Mean nearest-neighbour distance and net spin moment per atom in a set of crystals that contain sulfur

This table covers mean nearest-neighbour distance and net spin moment per atom for 13 crystals that contain sulfur. The numbers come from calculations. They were run in GPAW with PBE.

```
crystal            structure  mean nearest-neighbour distance (Å)  net moment per atom (μB)
CoNi2SO6                  R3                                 1.82                      0.30
NaFeP2S7                  C2                                 2.17                      0.09
CrCuWS4                 P2/m                                 2.29                      0.21
Ta3VS10                 P4mm                                 2.30                      0.07
V4GeS8                 F-43m                                 2.30                      0.31
MnZn4S5               P6_3mc                                 2.36                      0.50
MnS                    I-4m2                                 2.38                      0.00
Sc2MnS4Cl2            I4/mmm                                 2.39                      0.33
ScInFeS4                Imma                                 2.41                      0.57
Mn2HgS3                 Imm2                                 2.45                      1.67
YFeS3       cubic perovskite                                 2.45                      0.53
LiVS2                  P-3m1                                 2.48                      0.50
NaVS2                    R3m                                 2.56                      0.50
```

- There is a trend here. Where the net spin moment per atom is larger, the mean nearest-neighbour distance is mostly larger as well.
- CoNi2SO6 and MnS break this trend. CoNi2SO6 has the larger net spin moment per atom of the two, 0.30 μB against 0.00 μB. Yet its mean nearest-neighbour distance is smaller: 1.82 Å against 2.38 Å.
- The top value of the mean nearest-neighbour distance belongs to NaVS2: 2.56 Å. The bottom value belongs to CoNi2SO6: 1.82 Å.